**Calculation of defect formation energy, density of states near the Fermi level and maximum shift of a host atom for point defects in crystals that contain rhodium**

The table lists the defect formation energy, density of states near the Fermi level and maximum shift of a host atom of 14 point defects in crystals that contain rhodium, as calculated with PBEsol in VASP 6.6.1.

```
crystal,crystal structure,defect,defect formation energy (eV),DOS within 0.4 eV of the Fermi level (states/eV per atom),max. shift of a host atom (Å)
PtRh5B6,R32,"Rh vacancy (site 2 of 2), cell of 23 atoms",3.0,0.29,0.09
YRh2,cubic Laves,"Y vacancy, cell of 23 atoms",1.1,0.78,0.42
Al2NiRh,P4/mmm,"Ni-on-Al antisite, cell of 32 atoms",1.4,0.45,0.09
TaCo2Rh,P4/mmm,"Co vacancy, cell of 31 atoms",2.2,0.98,0.06
CaRh2,cubic Laves,"Rh vacancy, cell of 23 atoms",0.9,1.02,0.07
Rh2Bi,antifluorite,"Rh interstitial, cell of 25 atoms",-0.1,0.52,0.04
Rh,fcc,"Rh interstitial, cell of 28 atoms",8.4,1.27,0.36
Al2PtRh,P4/mmm,"Al-on-Pt antisite, −2.25% biaxial strain in the (001) plane, cell of 32 atoms",1.6,0.42,0.20
CaRh2B2,Fddd,"B vacancy, cell of 29 atoms",1.7,0.25,0.10
RhIr3,I4/mmm,"Rh vacancy, cell of 31 atoms",1.9,1.03,0.03
NiRhAs,P4/nmm,"As-on-Rh antisite, cell of 24 atoms",3.0,0.39,0.15
CuRh2Se4,spinel,"Cu-on-Rh antisite, cell of 28 atoms",1.3,0.55,0.09
NdRh2Si2,I4/mmm,"Nd-on-Rh antisite, cell of 25 atoms",3.9,0.45,0.30
Rh2P,antifluorite,"Rh-on-P antisite, cell of 24 atoms",2.9,0.53,0.10
```

In this set, the maximum shift of a host atom and the density of states near the Fermi level appear to be unrelated. The lowest density of states near the Fermi level was calculated for the B vacancy in CaRh2B2 and the highest for the Rh interstitial in Rh, with values of 0.25 states/eV per atom and 1.27 states/eV per atom respectively.

The defect energies are calculated for neutral defects, with atoms exchanged with the pure elements.